**Calculated values of maximum gap near the Fermi level and maximum atomic spin moment for point defects in crystals that contain oxygen**

We calculated the maximum gap near the Fermi level and maximum atomic spin moment of 7 point defects in crystals that contain oxygen with revPBE+D3(BJ) in SIESTA. The table reports the results. Before these calculations, the structures were relaxed with PBE.

| crystal | crystal structure | defect | max. gap near the Fermi level (eV) | max. spin moment of an atom (μB) |
|---|---|---|---|---|
| BeO | wurtzite | 12.5% Li, +2.4% biaxial strain in the (0001) plane | 6.74 | 0.24 |
| MgZn2O3 | Pmm2 | N-doped, cell of 48 atoms | 0.98 | 0.65 |
| Zn3CdO4 | P3m1 | Cd vacancy, cell of 31 atoms | 0.60 | 0.45 |
| MgGeO3 | Cm | Mg vacancy (6-fold site), cell of 29 atoms | 0.70 | 0.87 |
| LiO | P6_3/mmc | P-doped, cell of 32 atoms | 0.53 | 0.49 |
| KIO4 | I4_1/a | Cu interstitial, cell of 25 atoms | 0.79 | 0.42 |
| MgCd2O3 | P-3m1 | Mg vacancy, cell of 23 atoms | 0.30 | 0.25 |

Sorting the crystals by maximum atomic spin moment leaves their maximum gaps near the Fermi level without a recognizable pattern. At 6.74 eV, the maximum gap near the Fermi level of BeO with 12.5% Li is the largest in the table. At the other end stands the Mg vacancy in MgCd2O3, with 0.30 eV.